For 16 crystals that contain oxygen, we calculate the band gaps with WC, running the calculations in FLEUR MaX-R8.1, and collect the results in the table below. The atomic positions and cell shapes are relaxed beforehand with PBEsol. The mean atomic mass does not come from the calculations. It follows directly from the chemical formula.

| crystal | structure | mean atomic mass (u) | band gap (eV) |
|---|---|---|---|
| LuBi2IO4 | P4/mmm | 97.98 | 1.46 |
| PtWO4 | Cmmm | 73.82 | 0.00 |
| CdO | rock salt | 64.20 | 0.00 |
| Cd2GeSnO6 | R3 | 51.22 | 0.86 |
| WMoO6 | P4mm | 46.97 | 0.18 |
| ZnSnO3 | R-3 | 46.42 | 1.40 |
| Y2O3 | P-3m1 | 45.16 | 4.15 |
| BaSrTi2O6 | Amm2 | 41.67 | 1.84 |
| MnFeSO | R3m | 39.71 | 0.00 |
| Sc2GaInO6 | R-3 | 37.04 | 3.44 |
| NbV3O8 | C2/m | 31.14 | 0.00 |
| MgZnO2 | Pmn2_1 | 30.42 | 1.79 |
| TiFeO3 | R3c | 30.34 | 0.00 |
| VO2 | rutile | 27.65 | 0.00 |
| ZrSi3O8 | C2/m | 25.29 | 3.05 |
| SiO2 | P3_121 | 20.03 | 5.77 |

Knowing the band gap of a crystal here tells us little about its mean atomic mass.